Crystals of two elements: density, mean nearest-neighbour distance and formation energy

Below you'll find density, mean nearest-neighbour distance and formation energy for 17 crystals of two elements. These are calculated values. I used the unnamed code with r2SCAN. I didn't calculate the mean atomic mass. It's taken from the formula of each crystal.

| crystal | structure | density (g/cm³) | mean nearest-neighbour distance (Å) | formation energy (eV/atom) | mean atomic mass (u) |
|---|---|---|---|---|---|
| Au7W | Im-3m | 18.76 | 2.8216 | 0.4348 | 195 |
| VAu3 | Cu3Au type | 15.58 | 2.8920 | −0.0001 | 160 |
| Ta3Sb2 | R-3m | 12.34 | 2.8645 | −0.0838 | 157 |
| Ag3W4 | Fmm2 | 15.33 | 2.7181 | 0.4378 | 151 |
| Pt3Rh5 | I4/mmm | 15.97 | 2.7239 | −0.0183 | 137 |
| BaAs | P-6m2 | 4.82 | 2.9957 | −1.2564 | 106 |
| ZrIn | P4/nmm | 7.37 | 3.0170 | −0.1762 | 103 |
| AlPd8 | I4/mmm | 11.02 | 2.7153 | −0.3152 | 98 |
| NiI | rock salt | 7.66 | 2.7200 | 0.1811 | 93 |
| Nb3Ga | Pm-3n | 8.41 | 2.6580 | −0.2414 | 87 |
| TiMo3 | P4/mmm | 8.93 | 2.7180 | −0.1095 | 84 |
| MgTe | zinc blende | 3.73 | 2.7996 | −1.0602 | 76 |
| V3Pd | Pm-3n | 7.88 | 2.4610 | −0.1429 | 65 |
| RuSi | zinc blende | 5.82 | 2.2873 | 0.2645 | 65 |
| RuS2 | Pnnm | 5.95 | 2.2696 | −0.6994 | 55 |
| Na9Si4 | P6_3/mmc | 1.74 | 2.8407 | 0.0277 | 25 |
| Al2O3 | R-3 | 3.80 | 1.8459 | −3.2319 | 20 |

The density ranges from 1.74 g/cm³ for Na9Si4 to 18.76 g/cm³ for Au7W. Crystals with a higher mean atomic mass mostly have a higher density as well. It's a tendency, not a rule. It doesn't hold for every pair. BaAs has a mean atomic mass of 106 u and TiMo3 one of 84 u. Still, the density of BaAs (4.82 g/cm³) is lower than that of TiMo3 (8.93 g/cm³). Each atom in BaAs takes up 36.57 Å³, in TiMo3 only 15.60 Å³. So BaAs is less dense, although its atoms are heavier.